For 7 crystals of three elements, the minimum direct gap, effective electron mass and density were calculated with PBE+D3(BJ) using VASP. The results are collected in the following table.

| crystal | minimum direct gap (eV) | electron mass (mₑ) | density (g/cm³) |
|---|---|---|---|
| MgB2F8 (P-3m1) | 8.317 | 0.6 | 2.496 |
| AsPO4 (Pnma) | 4.842 | 1.2 | 3.681 |
| NaInCl4 (C2/m) | 3.233 | 0.5 | 3.030 |
| AlBN2 (P-3m1) | 2.135 | 0.9 | 2.232 |
| Sn3SeS5 (R3) | 1.291 | 0.4 | 4.764 |
| InAuBr4 (C2/m) | 0.553 | 0.3 | 5.941 |
| InSb3S6 (R3m) | 0.421 | 0.2 | 4.810 |

There is a general tendency for the effective electron mass to be smaller in crystals whose density is higher. Comparing AsPO4 with MgB2F8 gives a counterexample. The density is higher for AsPO4 (3.681 g/cm³ against 2.496 g/cm³), while the effective electron mass is larger (1.2 mₑ against 0.6 mₑ).

The 3 crystals that contain indium have a mean density of 4.594 g/cm³, the remaining ones a mean of 3.293 g/cm³. InAuBr4 shows the highest density, 5.941 g/cm³, whereas AlBN2 shows the lowest, 2.232 g/cm³.